Survey of densities of states near the Fermi level across crystals that contain platinum

Calculations with HSE06 in the unnamed code provided the densities of states near the Fermi level of 8 crystals that contain platinum, which are presented in the following table. All structures were first relaxed using r2SCAN, and the present calculations were performed on these relaxed structures. Unlike the other columns, the mean atomic mass is not a result of the calculations but is obtained from the formula of each crystal.

| crystal | structure | mean atomic mass (u) | DOS within 0.2 eV of the Fermi level (states/eV per atom) |
|---|---|---|---|
| Pd2Pt7 | P-31m | 175.38 | 1.383 |
| PdPt | R-3m | 150.75 | 1.190 |
| Pt4B | R-3m | 158.23 | 0.451 |
| PtAs | NiAs type | 135.00 | 0.433 |
| TaPt | P4/mmm | 188.01 | 0.402 |
| BaPtSi3 | I4mm | 83.33 | 0.294 |
| PtSi | Pnma | 111.58 | 0.179 |
| Al6NiCuPt2 | P3m1 | 67.43 | 0.166 |

Of all entries, Pd2Pt7 has the highest density of states near the Fermi level and Al6NiCuPt2 the lowest density of states near the Fermi level, at 1.383 states/eV per atom and 0.166 states/eV per atom respectively. In the majority of cases, the crystals of higher density of states near the Fermi level are also those of higher mean atomic mass. An exception is PdPt. Its density of states near the Fermi level (1.190 states/eV per atom) is higher than that of TaPt (0.402 states/eV per atom), yet its mean atomic mass, 150.75 u, is lower than the 188.01 u of TaPt.